Calculations with r2SCAN, carried out in the unnamed plane-wave code, provide the basal-plane Drude plasma energy and density of states near the Fermi level of the 14 crystals that contain nitrogen listed below.

```
crystal            basal-plane Drude plasma energy (eV)  DOS within 0.2 eV of the Fermi level (states/eV per atom)
ZrHfCN (P4/mmm)                                    6.22                                                       0.22
ZrHfCN (R3m)                                       6.79                                                       0.23
ScZrN2 (R-3m)                                      6.62                                                       0.24
Ca2N (R-3m)                                        3.40                                                       0.26
HfTiN2 (P-6m2)                                     3.23                                                       0.27
HfTiCN (P4/mmm)                                    5.97                                                       0.28
HfWN (P3m1)                                        4.93                                                       0.30
Hf2TiN3 (P-3m1)                                    7.30                                                       0.33
Ti2MoCN2 (I4/mmm)                                  7.65                                                       0.40
NbGaN2 (P3m1)                                      3.47                                                       0.40
ZrNb2CN2 (P3m1)                                    7.26                                                       0.41
MoN (WC type)                                      7.34                                                       0.53
Mo2PN (P-6m2)                                      4.31                                                       0.57
TaWN2 (P3m1)                                       4.33                                                       0.73
```

Of the crystals in the table, Ti2MoCN2 has the highest basal-plane Drude plasma energy, at 7.65 eV, and HfTiN2 has the lowest, at 3.23 eV. Comparing basal-plane Drude plasma energy with density of states near the Fermi level across the table does not reveal a consistent trend. The 5 crystals that contain carbon have a mean basal-plane Drude plasma energy of 6.78 eV, compared with 4.99 eV for the remaining crystals.